Crystals of three elements: band gaps

We ran RPBE+D3 in GPAW 26.7.0 on 9 crystals of three elements. What came out is the band gaps you see in the table. Structures first, then these numbers. The structures were relaxed with PBE. One column doesn't come from the calculations: the mean atomic mass. You get that from the formula.

| crystal | structure | mean atomic mass (u) | band gap (eV) |
|---|---|---|---|
| In2SbAs | I-42d | 106.6 | 0.00 |
| BaAu4Bi2 | R-3m | 191.9 | 0.00 |
| In4SbAs3 | I-42m | 100.7 | 0.00 |
| MgHgSe2 | P6_3mc | 95.7 | 0.45 |
| Al2GaSb3 | P3m1 | 81.5 | 0.48 |
| Al2SbAs | P-4m2 | 62.7 | 0.77 |
| GeSnO4 | P2_1 | 42.6 | 2.49 |
| Li2CO3 | C2/m | 12.3 | 4.60 |
| KSrCl3 | P4/mbm | 46.6 | 5.02 |

Now group them. Crystals that contain antimony: 4 of them, mean band gap 0.31 eV. All the others: mean band gap 2.51 eV. Now compare the band gap with the mean atomic mass. A larger band gap mostly comes with a lower mean atomic mass. Here's an exception. The band gap of KSrCl3, 5.02 eV, is larger than the 2.49 eV of GeSnO4. Even so, the mean atomic mass of KSrCl3 is higher: 46.6 u, where GeSnO4 has 42.6 u.